# Crystals of space group R-3m: calculated mean nearest-neighbour distance and density

For 6 crystals of space group R-3m we calculated the mean nearest-neighbour distance and density with PBEsol, using VASP, and the results are collected in the table below.

```
crystal    mean nearest-neighbour distance (Å)  density (g/cm³)
MnCoNi6                                  2.391            9.030
Mg4ZnSb                                  2.739            3.314
In4Te3                                   3.052            6.770
LaScAl2N4                                2.182            5.475
Ru3Sn2                                   2.682           10.345
ErTlSe2                                  2.934            8.045
```

Ru3Sn2 stands out with the highest density, 10.345 g/cm³, whereas the lowest value, 3.314 g/cm³, is found for Mg4ZnSb. We see no clear connection between the mean nearest-neighbour distance and the density among these crystals.